Computed mean nearest-neighbour distance, formation energy and density for a set of crystals of space group Amm2

Calculations with r2SCAN in the unnamed code provided the mean nearest-neighbour distance, formation energy and density of 8 crystals of space group Amm2, which are presented in the following table.

| crystal | mean nearest-neighbour distance (Å) | formation energy (eV/atom) | density (g/cm³) |
|---|---|---|---|
| Si5C | 2.0928 | 0.30 | 2.527 |
| Ti3W3Si4 | 2.4686 | -0.54 | 9.229 |
| La2B3C | 1.8791 | 0.17 | 4.728 |
| Zr2HfGeO8 | 1.9545 | -3.12 | 7.057 |
| BaSn2PbO6 | 2.1656 | -2.01 | 8.087 |
| NaTaO3 | 2.0659 | -2.87 | 6.805 |
| AlIn3P4 | 2.4622 | -0.45 | 4.223 |
| KLaRu2O6 | 2.0773 | -1.85 | 6.468 |

- In the majority of cases, the crystals of higher density are those of lower formation energy.
- One departure from the trend concerns Ti3W3Si4 and NaTaO3. With 9.229 g/cm³ against 6.805 g/cm³, Ti3W3Si4 has the higher density, but its formation energy (-0.54 eV/atom) is higher than that of NaTaO3 (-2.87 eV/atom).
- Taking separately the 4 crystals that contain oxygen, one finds a mean formation energy of -2.46 eV/atom for them and of -0.13 eV/atom for the rest.